# Table of density of states near the Fermi level, work function and mean nearest-neighbour distance for sheets that contain selenium

All 8 sheets that contain selenium in the table were run through SIESTA with vdW-DF-C09 to obtain their density of states near the Fermi level, work function and mean nearest-neighbour distance.

```
crystal	form	DOS within 0.2 eV of the Fermi level (states/eV per atom)	work function (eV)	mean nearest-neighbour distance (Å)
SrSbSe2Br	single layer	0.38	4.76	2.90
ZrTeSe	single layer	0.24	4.95	2.75
GaSbTeSe2	single layer	0.31	5.41	2.72
TaSnSe4	2 layers	0.41	5.51	2.61
VWSe4	single layer	0.49	5.59	2.52
TiWSe4	single layer	0.52	5.74	2.55
ZrWSe4	single layer	0.50	5.77	2.60
HfWSe4	single layer	0.51	5.78	2.60
```

HfWSe4 has the largest work function of the set, 5.78 eV, while the smallest work function is that of SrSbSe2Br, 4.76 eV. Set side by side, density of states near the Fermi level and work function mostly move in the same direction, a higher density of states near the Fermi level going with a larger work function. Not every pair follows the tendency. The density of states near the Fermi level of SrSbSe2Br is higher than that of ZrTeSe (0.38 states/eV per atom versus 0.24 states/eV per atom), while its work function of 4.76 eV is smaller than the 4.95 eV of ZrTeSe. Mean work function: 5.72 eV for the 4 crystals that contain tungsten, 5.16 eV for all others.